This table holds the lattice parameter a, melting point and elastic constant C12 of 7 crystals with the antifluorite structure. The numbers come from r2SCAN calculations run in VASP. Melting points come from a machine-learned potential, with a correction to r2SCAN.

\begin{tabular}{lrrr}
\hline
crystal & a (Å) & melting point (K) & C12 (GPa) \\
\hline
Rb2Se & 8.052 & 950.03 & 10 \\
K2Se & 7.685 & 977.23 & 11 \\
Ca2Si & 7.168 & 1461.27 & 15 \\
Mg2Pb & 6.824 & 879.49 & 24 \\
Mg2Si & 6.328 & 1410.62 & 24 \\
Al2Au & 6.005 & 1416.87 & 98 \\
Al2Pt & 5.901 & 1809.49 & 118 \\
\hline
\end{tabular}

The lattice parameter a spans from 5.901 Å for Al2Pt to 8.052 Å for Rb2Se. Crystals with a higher elastic constant C12 tend to have a smaller lattice parameter a.